Calculated with PET-MAD-S 1.6 in UPET 0.3.1, the volume per atom and density of 10 crystals with the half-Heusler structure are collected in the table below. The column of mean atomic mass needs no calculation, since it follows from the formula.

```
crystal  volume per atom (Å³)  mean atomic mass (u)  density (g/cm³)
LiInSn                 24.946                  80.2              5.3
InIrAs                 19.631                 127.3             10.8
ZnHgP                  20.370                  99.0              8.1
CdHF                   12.379                  44.1              5.9
ZrPtSi                 18.985                 104.8              9.2
ZnCuAs                 16.494                  67.9              6.8
CaTlBi                 34.894                 151.1              7.2
SrHF                   16.161                  35.9              3.7
InAgSn                 25.927                 113.8              7.3
MgHgSb                 26.126                 115.6              7.3
```

Of all entries, CaTlBi shows the largest volume per atom and CdHF the smallest, with 34.894 Å³ and 12.379 Å³ respectively. Taken over the whole table, a larger volume per atom is mostly found together with a higher mean atomic mass. Compare InIrAs and LiInSn. Although the mean atomic mass of InIrAs is higher (127.3 u against 80.2 u), its volume per atom (19.631 Å³) is smaller than the 24.946 Å³ of LiInSn.